**Crystals that contain carbon and their calculated volume per atom and formation energy**

What you see in the table are the volume per atom and formation energy of 13 crystals that contain carbon, calculated with rSCAN using GPAW 26.7.0.

| crystal | volume per atom (Å³) | formation energy (eV/atom) |
|---|---|---|
| SiC (rock salt) | 8.168 | 0.4975 |
| SiC (WC type) | 8.966 | 1.1406 |
| ReC2 (P6_3/mmc) | 9.582 | 1.3720 |
| SiC (P6_3mc) | 10.329 | -0.3258 |
| TaC (rock salt) | 11.072 | -0.7610 |
| HfSiC2 (P-4m2) | 13.066 | -0.0952 |
| TiC (zinc blende) | 13.071 | -0.3557 |
| InC (rock salt) | 13.634 | 1.3601 |
| SiPbC2 (P3m1) | 14.069 | 0.7931 |
| Al2CS (P3m1) | 15.410 | -0.6311 |
| SnC (zinc blende) | 15.964 | 0.6970 |
| Si4Ge3C (P-43m) | 18.090 | 0.2235 |
| Ge7C (P-43m) | 19.778 | 0.3082 |

If you scan the volume per atom column, the top value belongs to Ge7C with 19.778 Å³ and the bottom value to SiC (rock salt) with 8.168 Å³. If you look for a relation between the formation energy and the volume per atom here, you won't find a clear one.